Listed below are 8 crystals of space group P-43m that contain nitrogen. For each, the lattice parameter a, minimum optical phonon frequency and Young's modulus were obtained by calculation with MACE-MPA-0 in MACE 0.3.16.

```
crystal  a (Å)  min. optical phonon at Γ (cm⁻¹)  Young's modulus (GPa)
AlIn3N4  4.877                            115.2                  152.7
Mg4ReN4  4.855                             91.4                   89.1
Mg4VN4   4.802                            171.2                  195.2
In3BN4   4.654                            113.8                  170.4
Al4PN3   4.653                            215.6                  184.2
InB3N4   4.023                            232.6                  260.0
B4PN3    3.935                            367.2                  267.1
Ni4N     3.728                            115.7                   42.8
```

Of all crystals listed, B4PN3 has the highest minimum optical phonon frequency (367.2 cm⁻¹) and Mg4ReN4 the lowest (91.4 cm⁻¹). Crystals with a higher Young's modulus tend to have a higher minimum optical phonon frequency as well. The tendency does not hold for In3BN4 and Ni4N. With a Young's modulus of 170.4 GPa, In3BN4 exceeds Ni4N (42.8 GPa), but the minimum optical phonon frequency of In3BN4, 113.8 cm⁻¹, is lower than that of Ni4N, 115.7 cm⁻¹.